Crystals of four elements: maximum atomic spin moment and degree of spin polarisation near the Fermi level

Below are 12 crystals of four elements. Their maximum atomic spin moment and degree of spin polarisation near the Fermi level come from calculations with r2SCAN in the unnamed code. The structures used here come from an earlier relaxation with LDA. Calculations of this kind do not tell us if each crystal can be made. Some of these crystals are only known on paper.

```
crystal              max. spin moment of an atom (μB)  degree of spin polarisation (%)
MnCoNi3Pt3 (P-4m2)                                3.6                             14.2
La2Mn3AuSi4 (P-4m2)                               3.5                              4.0
Fe3CoNiPt (P3m1)                                  2.9                             58.3
Mn6ZnGeC2 (P4/mmm)                                2.5                             27.1
CaMn2AsP (P3m1)                                   2.4                              2.2
CoNiPt2Si2 (R-3m)                                 1.9                             11.0
Mn2FeCoB4 (Pm)                                    1.9                             52.2
Ti2Sn2Pb3C3 (R3m)                                 1.5                             45.1
BaSrRu2O6 (Imm2)                                  1.1                             92.1
BaCaRu2O6 (Imm2)                                  1.1                             98.5
BaRu2PbO6 (Imm2)                                  1.1                             91.4
CsTiSeS (Pmm2)                                    0.8                             98.8
```

In most cases, a higher degree of spin polarisation near the Fermi level goes with a smaller maximum atomic spin moment. There may be exceptions. Compare Fe3CoNiPt with CoNiPt2Si2. The degree of spin polarisation near the Fermi level is higher for Fe3CoNiPt (58.3 %) than for CoNiPt2Si2 (11.0 %). But the maximum atomic spin moment of Fe3CoNiPt (2.9 μB) is larger than that of CoNiPt2Si2 (1.9 μB).

One more exception is MnCoNi3Pt3 compared with CaMn2AsP. Its degree of spin polarisation near the Fermi level is higher, 14.2 % against 2.2 %. Its maximum atomic spin moment is larger, 3.6 μB against 2.4 μB. The 3 crystals that contain barium have a mean degree of spin polarisation near the Fermi level of 94.0 %. For the rest, the mean is 34.8 %.